The table lists the band gap and volume per atom of 8 crystals that contain sulfur, calculated with r2SCAN+D3(BJ)-ATM in the unnamed code. The mean atomic mass is taken from the formula, not from any calculation.

```
crystal	band gap (eV)	mean atomic mass (u)	volume per atom (Å³)
H2C7S6 (P-1)	1.206	18.6	15.343
Mg4Se3S (Pm-3m)	2.629	45.8	19.485
ZnGaAsS (R3m)	1.545	60.5	21.029
GaS (P6_3/mmc)	1.938	50.9	21.721
GaS (R-3m)	2.028	50.9	21.745
HfSn3S8 (P-3m1)	1.050	65.9	23.203
Ga4Se3S (Pm)	1.615	68.5	24.004
LaS (rock salt)	0.000	85.5	25.235
```

As a rule, the volume per atom is larger where the mean atomic mass is higher. ZnGaAsS and GaS (R-3m) run against the tendency. ZnGaAsS has the higher mean atomic mass, 60.5 u against 50.9 u, yet the smaller volume per atom, 21.029 Å³ against 21.745 Å³. The volume per atom ranges from 15.343 Å³ for H2C7S6 to 25.235 Å³ for LaS.